## Results for crystals that contain vanadium: densities of states near the Fermi level

For 6 crystals that contain vanadium, the table gives the densities of states near the Fermi level calculated with OFR2 in VASP. All calculations start from structures relaxed with r2SCAN. The column for mean atomic mass is derived from the formula alone.

```
crystal,structure,DOS within 0.2 eV of the Fermi level (states/eV per atom),mean atomic mass (u)
V3Cu2,I4/mmm,0.7,55.98
VSi2,P6_222,0.6,35.70
Nb2V3Mo,R-3m,0.8,72.43
V2O3,R-3c,0.7,29.98
V2Mo,I4/mmm,1.2,65.94
V3Mo,Cmcm,1.4,62.19
```

Crystals with a higher mean atomic mass mostly have a higher density of states near the Fermi level as well. Against the tendency, Nb2V3Mo has a higher mean atomic mass than V3Mo (72.43 u against 62.19 u) and still a density of states near the Fermi level that is lower, 0.8 states/eV per atom against 1.4 states/eV per atom. Averaged over the 3 crystals that contain molybdenum, the density of states near the Fermi level is 1.1 states/eV per atom. For the rest it is 0.7 states/eV per atom.